Crystals that contain yttrium: computed effective hole mass and formation energy

This entry collects effective hole mass and formation energy of 11 crystals that contain yttrium, each obtained with r2SCAN+rVV10 in the unnamed plane-wave code.

```
crystal	structure	hole mass (mₑ)	formation energy (eV/atom)
LaYGeI2	P2/m	0.67	-1.6262
YSc4N5	Immm	0.36	-2.1827
Y3BiSe2O4	Amm2	0.68	-2.8548
YAlInN3	P3m1	0.69	-0.9974
NaY2CuS4	Cmcm	0.73	-1.9490
YBiSeO2	Cmcm	0.63	-2.2676
YGaP2	P3m1	1.32	-0.7162
Y2TlCuS4	Cmcm	0.75	-1.7646
Y2ScGaN4	R3m	0.60	-1.5597
Y2Bi2Te3S3	Pm	0.53	-1.1541
RbY2CuS4	Cmcm	0.75	-2.0059
```

In this set, effective hole masses and formation energies vary without any clear connection.